# Films with (010) faces that contain phosphorus: calculated minimum direct gap and ionisation energy

Listed below are 7 films with (010) faces that contain phosphorus together with their minimum direct gap and ionisation energy, as calculated with PBEsol using VASP 6.6.1.

```
crystal,crystal structure,film,minimum direct gap (eV),ionisation energy (eV)
Al2In2PN3(010),Cm,3.5 Å,2.178,5.75
AlGa2In2P5(010),Cm,4.0 Å,1.991,5.60
Al4SbAs2P(010),Cm,4.1 Å,1.954,5.59
Ga4SbAsP2(010),Cm,4.0 Å,1.690,5.26
Ga5As3P2(010),Cm,7.9 Å,1.194,5.11
GaIn2As2P(010),Imm2,4.2 Å,0.969,4.98
AlGa2In3As3P3(010),Cm,18.3 Å,0.839,4.86
```

Of all entries, Al2In2PN3(010) shows the largest minimum direct gap and AlGa2In3As3P3(010) the smallest, with values of 2.178 eV and 0.839 eV. Every crystal holds the same position in the ranking by minimum direct gap as in the ranking by ionisation energy. A mean minimum direct gap of 1.740 eV is found for the 4 crystals that contain aluminium, compared with 1.284 eV for the rest.